We compute the elastic constant C13, Debye temperature, density of states near the Fermi level and elastic constant C11 of 10 crystals that contain niobium with PBEsol, using the unnamed plane-wave code, and collect the results in the table.

```
crystal     structure  C13 (GPa)  elastic Debye temperature (K)  DOS within 0.2 eV of the Fermi level (states/eV per atom)  C11 (GPa)
Nb2AlN           R-3m     164.89                         307.38                                                       0.73      229.6
TiTa2NbGe4      I-4m2      43.30                         324.30                                                       0.66      370.0
Nb5Se4           I4/m      82.48                         348.05                                                       0.53      183.5
NbPtRu2        P4/mmm     228.36                         476.92                                                       0.79      474.4
Ta4NbC5         P-6m2     150.50                         485.20                                                       0.79      521.0
Nb2P3           P-6m2     132.94                         501.73                                                       0.53      206.5
NbAl5Co4       P4/mmm     130.54                         602.65                                                       0.53      310.0
ZrNb2WN4         P3m1     199.99                         623.72                                                       0.40      571.7
TiTaNbN3         I4mm     124.79                         638.71                                                       0.43      551.3
Nb3VCN3          P3m1     139.69                         767.72                                                       0.42      560.4
```

A higher Debye temperature tends to go with a lower density of states near the Fermi level in this set. An exception is Ta4NbC5, whose Debye temperature of 485.20 K is higher than that of TiTa2NbGe4 (324.30 K), while its density of states near the Fermi level, 0.79 states/eV per atom, is higher than that of TiTa2NbGe4, 0.66 states/eV per atom. For the 4 crystals that contain nitrogen, the mean density of states near the Fermi level is 0.49 states/eV per atom, while the remaining crystals average 0.64 states/eV per atom.